Crystals of the WC type: transverse speed of sound, lattice parameter a and shear modulus

The table lists the transverse speed of sound, lattice parameter a and shear modulus of 18 crystals of the WC type, calculated with PET-OMAD-S in UPET.

```json
[
  {"crystal": "InP", "transverse speed of sound (km/s)": 2.00, "a (Å)": 3.7717, "shear modulus (GPa)": 22.96},
  {"crystal": "GaP", "transverse speed of sound (km/s)": 2.10, "a (Å)": 3.5375, "shear modulus (GPa)": 21.62},
  {"crystal": "ZrSe", "transverse speed of sound (km/s)": 3.27, "a (Å)": 3.5284, "shear modulus (GPa)": 77.97},
  {"crystal": "HfSe", "transverse speed of sound (km/s)": 2.83, "a (Å)": 3.4700, "shear modulus (GPa)": 91.12},
  {"crystal": "ZrS", "transverse speed of sound (km/s)": 4.00, "a (Å)": 3.4108, "shear modulus (GPa)": 94.81},
  {"crystal": "NbAs", "transverse speed of sound (km/s)": 3.27, "a (Å)": 3.3643, "shear modulus (GPa)": 86.78},
  {"crystal": "HfS", "transverse speed of sound (km/s)": 3.18, "a (Å)": 3.3581, "shear modulus (GPa)": 105.90},
  {"crystal": "TaP", "transverse speed of sound (km/s)": 3.15, "a (Å)": 3.2711, "shear modulus (GPa)": 112.69},
  {"crystal": "MoP", "transverse speed of sound (km/s)": 3.86, "a (Å)": 3.1863, "shear modulus (GPa)": 111.82},
  {"crystal": "YNb", "transverse speed of sound (km/s)": 1.42, "a (Å)": 3.1774, "shear modulus (GPa)": 13.44},
  {"crystal": "NbN", "transverse speed of sound (km/s)": 4.74, "a (Å)": 2.9354, "shear modulus (GPa)": 187.10},
  {"crystal": "TaN", "transverse speed of sound (km/s)": 3.62, "a (Å)": 2.9255, "shear modulus (GPa)": 199.46},
  {"crystal": "WC", "transverse speed of sound (km/s)": 4.04, "a (Å)": 2.9015, "shear modulus (GPa)": 256.73},
  {"crystal": "AuPt", "transverse speed of sound (km/s)": 1.51, "a (Å)": 2.7733, "shear modulus (GPa)": 46.73},
  {"crystal": "LiPd", "transverse speed of sound (km/s)": 2.42, "a (Å)": 2.7417, "shear modulus (GPa)": 40.73},
  {"crystal": "LiPt", "transverse speed of sound (km/s)": 2.26, "a (Å)": 2.7162, "shear modulus (GPa)": 63.81},
  {"crystal": "VN", "transverse speed of sound (km/s)": 6.31, "a (Å)": 2.7088, "shear modulus (GPa)": 257.49},
  {"crystal": "LiIr", "transverse speed of sound (km/s)": 2.23, "a (Å)": 2.6381, "shear modulus (GPa)": 62.79}
]
```

The lattice parameter a and the shear modulus show no systematic relation here. For the 3 crystals that contain lithium, the mean lattice parameter a is 2.6987 Å. For the remaining crystals it is 3.2213 Å.